# Calculated density and volume per atom for crystals that contain antimony

This table holds density and volume per atom of 10 crystals that contain antimony. Each value is an LDA result from SIESTA.

| crystal | density (g/cm³) | volume per atom (Å³) |
|---|---|---|
| KMgSb (P4/nmm) | 3.44 | 29.8 |
| SrCaSbI (Pmmm) | 4.71 | 33.1 |
| In5Sb2As2P (R3m) | 5.59 | 29.7 |
| ScSbTe3 (P2/m) | 6.12 | 29.8 |
| InSb3Te6 (Cm) | 6.71 | 30.8 |
| Ge2BiSb3Te8 (R3m) | 6.91 | 29.9 |
| Bi3SbBr4O4 (I4mm) | 8.01 | 19.6 |
| NiSnSb (Pmn2_1) | 8.30 | 19.9 |
| Ni3Sn2Sb (P6/mmm) | 9.03 | 16.4 |
| NiSb (NiAs type) | 9.04 | 16.6 |

Sorting by volume per atom brings out an inverse trend. A larger volume per atom generally means a lower density. The tendency does not always hold. For Ge2BiSb3Te8, the volume per atom is larger than for In5Sb2As2P (29.9 Å³ against 29.7 Å³), and still its density is higher (6.91 g/cm³ against 5.59 g/cm³). Despite more room per atom, Ge2BiSb3Te8 is the denser one. Its atoms are heavier on average, 124 u compared with 100 u in In5Sb2As2P, and since density is mean atomic mass divided by volume per atom, that settles it. Likewise, InSb3Te6 does not follow the rule when set against KMgSb. Its volume per atom is larger (30.8 Å³ against 29.8 Å³), but its density is higher (6.71 g/cm³ against 3.44 g/cm³). Why is InSb3Te6 denser than KMgSb when its volume per atom is larger? Its mean atomic mass is 125 u, against 62 u. Density is mean atomic mass divided by volume per atom, so the heavier atoms account for it. Split the table into the 3 crystals that contain nickel and the rest. The mean volume per atom is 17.6 Å³ in the first group and 29.0 Å³ in the second.